## Crystals of two elements: Fermi velocity and elastic constant C44

What follows are the calculated Fermi velocity and elastic constant C44 of 8 crystals of two elements. The method was rVV10, and the program was VASP. Unlike the other columns, the mean atomic mass is not a calculated value. It is read off the formula.

```
crystal             mean Fermi velocity (×10⁵ m/s)  C44 (GPa)  mean atomic mass (u)
ZrTe2 (CdI2 type)                             3.95      15.01                115.47
La3In (Cu3Au type)                            2.75      22.83                132.89
InAg3 (Cu3Au type)                           11.69      32.93                109.61
NiSi2 (fluorite)                              7.10      63.91                 38.29
ZrC (rock salt)                               5.54     148.65                 51.62
TiC (rock salt)                               5.59     164.44                 29.94
TaC (rock salt)                               9.30     166.43                 96.48
VC (rock salt)                                4.44     182.01                 31.48
```

VC has the highest elastic constant C44 in the table. The lowest belongs to ZrTe2. As a rule, the elastic constant C44 is lower where the mean atomic mass is higher. Compare TaC with NiSi2. The mean atomic mass is 96.48 u for TaC and 38.29 u for NiSi2. The elastic constant C44 is 166.43 GPa for TaC and 63.91 GPa for NiSi2. So TaC has the higher mean atomic mass but the higher elastic constant C44. Among the crystals, 4 contain carbon. Their mean elastic constant C44 is 165.38 GPa, compared with 33.67 GPa for the others.